**Calculated distance to the site's neighbours and change in volume per atom for point defects in crystals that contain germanium**

Listed are 7 point defects in crystals that contain germanium with their distance to the site's neighbours and change in volume per atom, as calculated with r2SCAN+rVV10 in VASP.

| crystal | crystal structure | defect | mean distance to neighbours (Å) | change in volume (%) |
|---|---|---|---|---|
| Si2GeC | Pmn2_1 | 25% Al | 2.026 | 1.61 |
| GeSb2S4 | R3m | Se-doped, cell of 28 atoms | 2.776 | 1.11 |
| Ge4Se3S | Pm | Al-doped, cell of 32 atoms | 2.460 | −0.33 |
| ScGe2BiTe5 | R3m | 25% Al | 2.734 | −1.33 |
| LaAl2Ge2 | P-3m1 | Lu-doped, cell of 30 atoms | 3.010 | −1.71 |
| Ge2Sb2Te5 | P-3m1 | Rh-doped, cell of 36 atoms | 2.744 | −1.98 |
| GeBi2Te4 | R3m | 6.25% As | 3.074 | −2.61 |

Si2GeC with 25% Al has the largest change in volume per atom in the table, 1.61 %. The smallest change in volume per atom, −2.61 %, belongs to GeBi2Te4 with 6.25% As. The change in volume per atom and the distance to the site's neighbours largely run against each other: a larger change in volume per atom usually comes with a smaller distance to the site's neighbours. Se-doped GeSb2S4 departs from this. Its change in volume per atom is larger than that of ScGe2BiTe5 with 25% Al (1.11 % against −1.33 %), yet its distance to the site's neighbours is larger (2.776 Å against 2.734 Å). Separating the 3 crystals that contain tellurium gives a mean change in volume per atom of −1.97 % for them and 0.17 % for the rest.